This table gives 8 crystals of space group P-43m that contain phosphorus with their band gap and volume per atom, calculated in VASP with r2SCAN+D3(BJ). Mean atomic mass is not a calculated result. It follows from the formula.

| crystal | mean atomic mass (u) | band gap (eV) | volume per atom (Å³) |
|---|---|---|---|
| Al3InP4 | 39.96 | 2.0 | 21.381 |
| Al4As3P | 45.46 | 1.7 | 21.951 |
| Al4Sb3P | 63.02 | 1.2 | 26.639 |
| In4AsP3 | 78.39 | 0.9 | 26.031 |
| NaSrIn3P4 | 64.33 | 0.7 | 27.226 |
| KSrIn3P4 | 66.12 | 0.6 | 29.629 |
| In4As3P | 89.38 | 0.4 | 27.378 |
| Ga4Sb3P | 84.39 | 0.2 | 26.071 |

Volume per atom is largest for KSrIn3P4 (29.629 Å³) and smallest for Al3InP4 (21.381 Å³). Crystals with a larger volume per atom mostly have a smaller band gap, with some exceptions. Compare NaSrIn3P4 and Ga4Sb3P. NaSrIn3P4 has a larger volume per atom (27.226 Å³ vs 26.071 Å³), but its band gap is larger: 0.7 eV vs 0.2 eV. Crystals that contain aluminium (3 of them) average 23.324 Å³ in volume per atom. The others average 27.267 Å³.